# Films with (110) faces: work function, surface energy and mean nearest-neighbour distance

For a first look at films with (110) faces, the table shows the work function, surface energy and mean nearest-neighbour distance of 11 of them, as calculated with r2SCAN in VASP 6.6.1.

```
crystal	crystal structure	film	work function (eV)	surface energy (J/m²)	mean nearest-neighbour distance (Å)
MgGaNi2(110)	Heusler	6.2 Å	4.37	1.4	2.458
Ac(110)	fcc	11.7 Å	2.73	0.7	3.898
Ra(110)	bcc	14.3 Å	2.31	0.3	4.509
Al2Pt(110)	antifluorite	12.5 Å	4.61	1.5	2.517
TiAlRu2(110)	P4/mmm	8.5 Å	4.58	2.6	2.577
ScS(110)	rock salt	9.1 Å	2.93	1.1	2.532
Nb2VCN2(110)	I4/mmm	4.3 Å	3.19	1.3	2.101
VCoSi(110)	half-Heusler	7.6 Å	4.44	2.9	2.252
SrCd(110)	CsCl type	8.4 Å	2.83	0.6	3.429
WMo2(110)	I4/mmm	8.9 Å	4.73	3.2	2.662
TiVCN(110)	P4/mmm	8.3 Å	3.61	1.4	2.008
```

The highest surface energy belongs to WMo2(110) (3.2 J/m²), and the lowest to Ra(110) (0.3 J/m²). Crystals with a larger work function mostly have a higher surface energy as well.

The trend is not followed by Al2Pt(110) and VCoSi(110). The work function of Al2Pt(110) is larger (4.61 eV, against 4.44 eV for VCoSi(110)), while the surface energy of Al2Pt(110), at 1.5 J/m², is lower than the 2.9 J/m² of VCoSi(110). MgGaNi2(110) and VCoSi(110) have nearly the same work function (4.37 eV and 4.44 eV), but clearly different values of the surface energy: 1.4 J/m² and 2.9 J/m².